C-axis phonon-limited electron mobility at 300 K, basal-plane phonon-limited hole mobility at 300 K and Debye temperature of crystals that contain gallium

We calculated the c-axis phonon-limited electron mobility at 300 K, basal-plane phonon-limited hole mobility at 300 K and Debye temperature of 11 crystals that contain gallium with PBEsol. The runs were done in Quantum ESPRESSO. The table shows the results. For the mobility, the bands were fitted to HSE06 in VASP, and the electron–phonon couplings come from a GGA in Quantum ESPRESSO.

```
crystal    structure  c-axis phonon-limited electron mobility at 300 K (cm²/(V s))  basal-plane phonon-limited hole mobility at 300 K (cm²/(V s))  elastic Debye temperature (K)
ScAl2GaN4       R-3m                                                         171.4                                                           34.1                         908.25
GaAlN2          R-3m                                                         596.1                                                           39.9                         881.96
Sc2AlGaN4        R3m                                                         230.0                                                           61.7                         816.44
Ga2InN3         P3m1                                                        2233.4                                                           65.7                         498.40
Y2ScGaN4        R-3m                                                         308.4                                                           74.3                         552.94
AlGa2N3         P3m1                                                        1328.0                                                           80.4                         680.15
ScGa2N3        I-4m2                                                         990.8                                                           92.4                         509.56
GaAlP2         P-4m2                                                         333.6                                                          137.2                         472.07
Sc2GaN3       I4/mmm                                                          20.0                                                          200.3                         789.35
GaAlAs2          R3m                                                        2961.5                                                          247.2                         353.42
BaGaGeH         P3m1                                                          93.4                                                          327.5                         313.05
```

The Debye temperature ranges from 313.05 K for BaGaGeH to 908.25 K for ScAl2GaN4. Crystals with a higher Debye temperature mostly have a lower basal-plane phonon-limited hole mobility at 300 K. One exception is Sc2GaN3. It has a higher Debye temperature than Ga2InN3 (789.35 K against 498.40 K), but a higher basal-plane phonon-limited hole mobility at 300 K (200.3 cm²/(V s) against 65.7 cm²/(V s)). The mean Debye temperature is 704.63 K for the crystals that contain nitrogen. There are 8 of them. The mean for all other crystals is 379.51 K.